### Table of volume per atom, maximum zone-centre phonon frequency without LO shift and Fermi velocity for crystals that contain antimony

The table below lists the volume per atom, maximum zone-centre phonon frequency without LO shift and Fermi velocity of 8 crystals that contain antimony, calculated with PBEsol in VASP 6.6.1.

```json
[
  {"crystal": "CdSnSb2", "structure": "P3m1", "volume per atom (Å³)": 34.405, "max. phonon at Γ, no LO shift (cm⁻¹)": 181.2, "mean Fermi velocity (×10⁵ m/s)": 3.517},
  {"crystal": "MgSiSb2", "structure": "P3m1", "volume per atom (Å³)": 30.386, "max. phonon at Γ, no LO shift (cm⁻¹)": 352.2, "mean Fermi velocity (×10⁵ m/s)": 3.581},
  {"crystal": "SbTe", "structure": "rock salt", "volume per atom (Å³)": 30.330, "max. phonon at Γ, no LO shift (cm⁻¹)": 125.1, "mean Fermi velocity (×10⁵ m/s)": 13.462},
  {"crystal": "AuSb2", "structure": "fluorite", "volume per atom (Å³)": 25.871, "max. phonon at Γ, no LO shift (cm⁻¹)": 110.2, "mean Fermi velocity (×10⁵ m/s)": 11.393},
  {"crystal": "GaAuPdSb", "structure": "P3m1", "volume per atom (Å³)": 19.432, "max. phonon at Γ, no LO shift (cm⁻¹)": 189.1, "mean Fermi velocity (×10⁵ m/s)": 8.474},
  {"crystal": "Fe2SbTe", "structure": "P-6m2", "volume per atom (Å³)": 16.826, "max. phonon at Γ, no LO shift (cm⁻¹)": 237.4, "mean Fermi velocity (×10⁵ m/s)": 3.399},
  {"crystal": "MnPt2Sb", "structure": "Heusler", "volume per atom (Å³)": 16.486, "max. phonon at Γ, no LO shift (cm⁻¹)": 167.4, "mean Fermi velocity (×10⁵ m/s)": 5.596},
  {"crystal": "CuAgPdSb", "structure": "F-43m", "volume per atom (Å³)": 16.356, "max. phonon at Γ, no LO shift (cm⁻¹)": 147.7, "mean Fermi velocity (×10⁵ m/s)": 8.449}
]
```

Ordering the crystals by maximum zone-centre phonon frequency without LO shift shows that the Fermi velocity mostly runs the other way. Those with a higher maximum zone-centre phonon frequency without LO shift usually have a lower Fermi velocity. A counterexample is provided by GaAuPdSb and MnPt2Sb. The former has the higher maximum zone-centre phonon frequency without LO shift, 189.1 cm⁻¹ as opposed to 167.4 cm⁻¹, but the higher Fermi velocity, 8.474 ×10⁵ m/s as opposed to 5.596 ×10⁵ m/s. The crystals MgSiSb2 and AuSb2 mark the two ends of the range in maximum zone-centre phonon frequency without LO shift, with 352.2 cm⁻¹ and 110.2 cm⁻¹, respectively.